The following table collects calculated maximum shift of a host atom and outward shift of the neighbours for 9 oxygen vacancies. We obtain them with PBE in VASP 6.6.1.

| crystal | crystal structure | defect | max. shift of a host atom (Å) | mean outward shift of neighbours (Å) |
|---|---|---|---|---|
| ZnFe2O4 | I4_1/amd | O vacancy, cell of 27 atoms | 0.6 | 0.268 |
| BaSrTi2O6 | P4/mmm | O vacancy (site 1 of 3), cell of 29 atoms | 0.2 | 0.159 |
| La2O3 | P6/mmm | O vacancy, cell of 29 atoms | 0.1 | 0.098 |
| Zr2HfTiO8 | Pm | O vacancy (site 4 of 8), cell of 23 atoms | 0.2 | -0.001 |
| Mg5ZnO6 | C2/m | O vacancy (next to 5 Mg and 1 Zn), cell of 23 atoms | 0.5 | -0.020 |
| Sr2CuO3 | Immm | O vacancy (next to 1 Cu), cell of 29 atoms | 0.2 | -0.054 |
| MgZnO2 | Cm | O vacancy (next to 3 Mg and 1 Zn), −2% biaxial strain in the (10-10) plane, cell of 31 atoms | 0.4 | -0.070 |
| ZrHf2TiO8 | Pm | O vacancy (site 6 of 8), cell of 23 atoms | 0.2 | -0.114 |
| SiGeSn2O8 | Cmm2 | O vacancy (site 3 of 4), cell of 23 atoms | 0.5 | -0.148 |

Across the table, the maximum shift of a host atom and the outward shift of the neighbours vary without any evident connection. The smallest outward shift of the neighbours belongs to the O vacancy in SiGeSn2O8 (-0.148 Å), the largest outward shift of the neighbours to the O vacancy in ZnFe2O4 (0.268 Å).